The following electron affinity and ionisation energy values were obtained from CP2K 2026.2 calculations with PBE. The set comprised 10 films with (001) faces that contain sulfur. Structural relaxation had been done separately, with PBEsol.

| crystal | crystal structure | film | electron affinity (eV) | ionisation energy (eV) |
|---|---|---|---|---|
| SnS2(001) | Fd-3m | 7.8 Å | 5.0 | 6.0 |
| Na3PTeS3(001) | – | 14 Å, Te at the surface | 3.9 | 5.5 |
| ZrS2(001) | P2_1/c | 12.4 Å | 4.5 | 5.5 |
| Co2GeSeS2(001) | P2_1 | 11.1 Å | 4.9 | 5.1 |
| Ir2SbAsS2(001) | P2_1 | 11.8 Å | 4.5 | 4.9 |
| Na3PS3O(001) | – | 14 Å, O at the surface | 2.5 | 4.9 |
| TaInSe2S2(001) | P2_1/c | 9.5 Å | 4.6 | 4.8 |
| SrMgS2(001) | – | 10 Å, Sr at the surface | 2.5 | 4.7 |
| MgSnS2(001) | – | 10 Å, Sn at the surface | 3.6 | 4.3 |
| Na2S(001) | Pnma | 12.5 Å | 2.0 | 3.9 |

The upper end of the ionisation energy range was 6.0 eV, for SnS2(001). The lower end was 3.9 eV, for Na2S(001). A higher ionisation energy mostly went together with a larger electron affinity. The trend did not hold for Na3PTeS3(001) compared with TaInSe2S2(001). Although Na3PTeS3(001) had the higher ionisation energy (5.5 eV versus 4.8 eV), its electron affinity (3.9 eV) was smaller than that of TaInSe2S2(001) (4.6 eV).